The following table holds calculated Young's modulus and volume per atom for 11 crystals that contain magnesium. VASP was used with PBE for all of them.

```
crystal	structure	Young's modulus (GPa)	volume per atom (Å³)
Mg2BeCd2Te5	R3m	37	32.8
Mg4Te2SeS	P3m1	37	29.4
YMg	CsCl type	54	27.4
Mg6SbAs3	Cm	39	23.0
MgPtSb	half-Heusler	92	21.3
MgS2	R-3m	53	20.9
MgZn4S5	R3m	76	20.7
MgCuSb	half-Heusler	92	20.4
MgZnO2	Cmmm	97	12.8
CaMgRh4O8	F-43m	112	12.2
Sr2CaMgC4O12	Pm	71	12.1
```

The Young's modulus and the volume per atom tend to move in opposite directions. There may be exceptions. An exception is MgPtSb. Its Young's modulus of 92 GPa is higher than the 71 GPa of Sr2CaMgC4O12. Its volume per atom of 21.3 Å³ is larger than the 12.1 Å³ of Sr2CaMgC4O12. Mg2BeCd2Te5 has the largest volume per atom, with 32.8 Å³. Sr2CaMgC4O12 has the smallest, with 12.1 Å³.